The table lists maximum zone-centre phonon frequency without LO shift, Young's modulus and bulk modulus for 8 crystals of space group P3m1. All values were calculated with MACE-MPA-0 in MACE 0.3.16.

| crystal | max. phonon at Γ, no LO shift (cm⁻¹) | Young's modulus (GPa) | bulk modulus (GPa) |
|---|---|---|---|
| Mg3Cu5SeS7 | 347 | 46 | 60 |
| In2SbP | 283 | 52 | 50 |
| CdZnS2 | 304 | 57 | 57 |
| VGaGeC | 516 | 62 | 80 |
| Ga4In4As5P3 | 337 | 70 | 59 |
| GaBP2 | 517 | 119 | 93 |
| Al3GaPN3 | 695 | 182 | 142 |
| TiVCrN3 | 508 | 283 | 244 |

No crystal here exceeds Al3GaPN3 in maximum zone-centre phonon frequency without LO shift, at 695 cm⁻¹. None falls below In2SbP, at 283 cm⁻¹. Sorting by bulk modulus roughly sorts by maximum zone-centre phonon frequency without LO shift too. The crystals with a higher bulk modulus mostly show a higher maximum zone-centre phonon frequency without LO shift. Not every pair fits. For TiVCrN3, the bulk modulus is 244 GPa, higher than the 93 GPa of GaBP2. Its maximum zone-centre phonon frequency without LO shift of 508 cm⁻¹ is lower than the 517 cm⁻¹ of GaBP2. The 4 crystals that contain gallium have a mean maximum zone-centre phonon frequency without LO shift of 516 cm⁻¹. The others average 360 cm⁻¹.